### Crystals of space group P2_1/c that contain iodine: lattice parameter a and minimum direct gap

The table lists lattice parameter a and minimum direct gap for 6 crystals of space group P2_1/c that contain iodine. All values were calculated with PBE+D3(BJ) in VASP.

```json
[
  {"crystal": "LiAuI4", "a (Å)": 7.056, "minimum direct gap (eV)": 0.612},
  {"crystal": "CuTe2I", "a (Å)": 8.735, "minimum direct gap (eV)": 0.730},
  {"crystal": "SbTeI", "a (Å)": 7.340, "minimum direct gap (eV)": 0.844},
  {"crystal": "AuTeI", "a (Å)": 7.042, "minimum direct gap (eV)": 0.849},
  {"crystal": "InTeI", "a (Å)": 7.478, "minimum direct gap (eV)": 1.029},
  {"crystal": "BiTeI", "a (Å)": 7.393, "minimum direct gap (eV)": 1.085}
]
```

Of all crystals in the table, CuTe2I has the largest lattice parameter a, with 8.735 Å. AuTeI has the smallest, with 7.042 Å. No clear tendency links the lattice parameter a to the minimum direct gap in these data. For SbTeI the lattice parameter a is 7.340 Å, and for BiTeI it is 7.393 Å. These are close. The minimum direct gap is 0.844 eV and 1.085 eV, which is a clear difference.